### Table: formation energy, Poisson's ratio, bulk modulus and transverse speed of sound for crystals of space group I-4m2

Below are 11 crystals of space group I-4m2 with their formation energy, Poisson's ratio, bulk modulus and transverse speed of sound. The values were calculated with PET-MAD-S 1.6, using UPET.

| crystal | formation energy (eV/atom) | Poisson's ratio | bulk modulus (GPa) | transverse speed of sound (km/s) |
|---|---|---|---|---|
| Hg5TeSe4 | -0.2435 | 0.371 | 44 | 1.269 |
| In2CuAsS2 | -0.5392 | 0.321 | 64 | 2.265 |
| In5As4P | -0.3760 | 0.310 | 57 | 2.145 |
| Al2GaAsN2 | -0.6835 | 0.297 | 139 | 3.823 |
| LiIn2BiSe2 | -0.6603 | 0.293 | 34 | 1.713 |
| Si5Sn | 0.0945 | 0.253 | 77 | 3.769 |
| Al2GaBiAs2 | -0.3042 | 0.252 | 58 | 2.574 |
| TiNbCN | -1.2589 | 0.244 | 253 | 4.873 |
| CaMgNF | -2.0574 | 0.243 | 88 | 4.250 |
| ZrTi2WC4 | -0.7641 | 0.224 | 247 | 4.577 |
| Ti4CN2 | -1.5532 | 0.217 | 204 | 5.339 |

As a tendency, a higher transverse speed of sound goes with a lower formation energy. An exception is Si5Sn: its transverse speed of sound is higher than that of LiIn2BiSe2 (3.769 km/s against 1.713 km/s), yet its formation energy is higher (0.0945 eV/atom against -0.6603 eV/atom). For the 4 crystals that contain nitrogen, the formation energy averages -1.3882 eV/atom. The remaining crystals average -0.3990 eV/atom.